This entry gives Young's modulus, Debye temperature, minimum optical phonon frequency and mean nearest-neighbour distance for 13 crystals of space group Cmmm. The values come from MACE-MPA-0 calculations in MACE.

| crystal | Young's modulus (GPa) | elastic Debye temperature (K) | min. optical phonon at Γ (cm⁻¹) | mean nearest-neighbour distance (Å) |
|---|---|---|---|---|
| TiTeO4 | 161.85 | 486.75 | -279 | 2.032 |
| WMoO6 | 229.62 | 566.48 | -192 | 1.925 |
| NbRuO4 | 160.89 | 458.68 | -99 | 2.033 |
| Ba3Ni | 12.67 | 100.02 | 44 | 3.106 |
| Hf2SiGeO8 | 293.45 | 587.06 | 55 | 1.878 |
| CaZnO2 | 43.28 | 276.75 | 67 | 2.070 |
| Ba4TiRuO8 | 121.63 | 365.52 | 75 | 2.236 |
| InAsO4 | 213.38 | 541.80 | 83 | 1.907 |
| AlMo | 194.25 | 444.04 | 93 | 2.698 |
| Ni3Pd | 228.15 | 435.54 | 100 | 2.575 |
| TaW | 257.99 | 301.07 | 130 | 2.791 |
| TaMo | 225.54 | 322.68 | 160 | 2.747 |
| TaCr | 244.95 | 361.77 | 173 | 2.606 |

Debye temperature and mean nearest-neighbour distance tend to move in opposite directions. Where the Debye temperature is higher, the mean nearest-neighbour distance is mostly smaller. Compare AlMo with CaZnO2. AlMo has the higher Debye temperature (444.04 K against 276.75 K), but its mean nearest-neighbour distance is larger (2.698 Å against 2.070 Å). Hf2SiGeO8 has the highest Debye temperature in the table, 587.06 K. Ba3Ni has the lowest Debye temperature, 100.02 K. The 7 crystals that contain oxygen have a mean Debye temperature of 469.01 K. The others have a mean Debye temperature of 327.52 K. For TaCr 361.77 K, TaMo 322.68 K, TaW 301.07 K, only one element differs, going down its group. Each step lowers the Debye temperature.

Some frequencies below may be negative. These are imaginary frequencies, and they mean the structure is not stable in this form.